**The change in volume per atom and distance to the site's neighbours of mercury-doped crystals that contain silver**

Calculations with PBEsol in VASP 6.6.1 gave the change in volume per atom and distance to the site's neighbours of 12 mercury-doped crystals that contain silver, which are collected in the table below.

| crystal | crystal structure | defect | change in volume (%) | mean distance to neighbours (Å) |
|---|---|---|---|---|
| AlAgS2 | I-42d | Hg-doped, cell of 32 atoms | 1.8 | 2.507 |
| Cs2InAgCl6 | Fm-3m | Hg-doped, cell of 40 atoms | 1.8 | 2.696 |
| InAgS2 | I-42d | Hg-doped, cell of 32 atoms | 1.7 | 2.591 |
| Ag2Se | P2_12_12_1 | Hg-doped, cell of 24 atoms | 1.4 | 3.002 |
| GaAgSe2 | I-42d | Hg-doped, cell of 32 atoms | 1.3 | 2.625 |
| Al4Ag3 | R3m | Hg-doped, cell of 28 atoms | 1.2 | 2.895 |
| Ag3AsSe4 | I-42m | Hg-doped, cell of 32 atoms | 1.2 | 2.662 |
| Li4InAgSn2 | R-3m | Hg-doped, cell of 32 atoms | 1.1 | 2.841 |
| Ta2Al5Ag | P4/mmm | Hg-doped, cell of 32 atoms | 0.9 | 2.890 |
| AgAuPd2Sn2 | P-3m1 | Hg-doped, cell of 36 atoms | 0.8 | 3.015 |
| InAgAsCl | I2_12_12_1 | Hg-doped, cell of 32 atoms | 0.0 | 2.835 |
| In2Ag3Sn | P4/mmm | Hg-doped, cell of 24 atoms | −0.3 | 3.033 |

- Although their distance to the site's neighbours was almost identical, 2.841 Å for Hg-doped Li4InAgSn2 and 2.835 Å for Hg-doped InAgAsCl, the two differed clearly in change in volume per atom, with 1.1 % against 0.0 %.
- A smaller change in volume per atom was usually found in the crystals whose distance to the site's neighbours was larger.
- One exception was Hg-doped Ag2Se, whose distance to the site's neighbours of 3.002 Å was larger than the 2.835 Å of Hg-doped InAgAsCl, while its change in volume per atom, 1.4 %, was larger than that of Hg-doped InAgAsCl, 0.0 %.
- In the comparison of Hg-doped Cs2InAgCl6 with Hg-doped GaAgSe2, the tendency did not hold either. Hg-doped Cs2InAgCl6 reached the larger distance to the site's neighbours of the two (2.696 Å versus 2.625 Å), yet its change in volume per atom (1.8 %) was larger than that of Hg-doped GaAgSe2 (1.3 %).
- The 3 crystals that contain tin had a mean change in volume per atom of 0.5 %, compared with 1.3 % for the others.